Calculated substitution energy, distance to the site's neighbours and change in volume per atom of iron-doped crystals that contain silicon

The table below lists the substitution energy, distance to the site's neighbours and change in volume per atom of 8 iron-doped crystals that contain silicon, all calculated with SevenNet-l3i5 in SevenNet.

```
crystal     crystal structure                      defect  substitution energy (eV)  mean distance to neighbours (Å)  change in volume (%)
CoNi3Si8                 Cmmm  Fe-doped, cell of 24 atoms                     -0.69                           2.3194                 -0.88
Co2Ni3Si10               Immm  Fe-doped, cell of 30 atoms                     -0.51                           2.3326                 -0.63
ZrCuSiP                P4/nmm  Fe-doped, cell of 32 atoms                     -0.58                           2.4275                 -0.59
BaSi2                    Pnma  Fe-doped, cell of 48 atoms                      1.53                           2.1096                 -0.33
Co3NiSi8                 Pmmm  Fe-doped, cell of 24 atoms                     -0.02                           2.3234                 -0.20
Co4Si3Ge                   R3  Fe-doped, cell of 32 atoms                      0.29                           2.5745                  0.02
NbNiSi           half-Heusler  Fe-doped, cell of 24 atoms                     -0.35                           2.4261                  0.02
CoSi                    P2_13  Fe-doped, cell of 32 atoms                      0.28                           2.5407                  0.04
```

If the crystals are compared in pairs, the one with the higher substitution energy mostly has the larger change in volume per atom too. The trend does not hold for Fe-doped BaSi2 and Fe-doped NbNiSi. With 1.53 eV, Fe-doped BaSi2 has the higher substitution energy (against -0.35 eV for Fe-doped NbNiSi), but its change in volume per atom is smaller: -0.33 % against 0.02 %. All defects are taken to be neutral. Their energies are given for atoms exchanged with the pure elements.